The table lists the mean nearest-neighbour distance, band gap and formation energy of 7 crystals that contain potassium, which we calculate with WC in Quantum ESPRESSO 7.5.

```
crystal,structure,mean nearest-neighbour distance (Å),band gap (eV),formation energy (eV/atom)
KGaHg2,F-43m,3.1795,0.00,-0.0164
KNb4O5F,P4/mmm,2.1638,0.00,-2.3997
K2GaAgF6,Fm-3m,2.1746,2.03,-2.3813
CsK2Sb,Heusler,3.7046,1.06,-0.4262
KGaIn2,F-43m,3.2132,0.00,0.0194
KLiZnS2,I-4m2,2.5798,2.45,-1.1553
Cs2KAgF6,Fm-3m,2.3611,0.00,-2.1337
```

Of all entries, CsK2Sb has the largest mean nearest-neighbour distance, at 3.7046 Å, and KNb4O5F has the smallest, at 2.1638 Å. Crystals with a larger mean nearest-neighbour distance mostly have a higher formation energy as well. An exception is CsK2Sb, whose mean nearest-neighbour distance of 3.7046 Å is larger than that of KGaHg2 (3.1795 Å), while its formation energy, -0.4262 eV/atom, is lower than that of KGaHg2, -0.0164 eV/atom.

With WC, calculated band gaps usually come out smaller than measured. Some of these crystals exist only on paper, and calculations like these do not reveal whether every one of them can be made.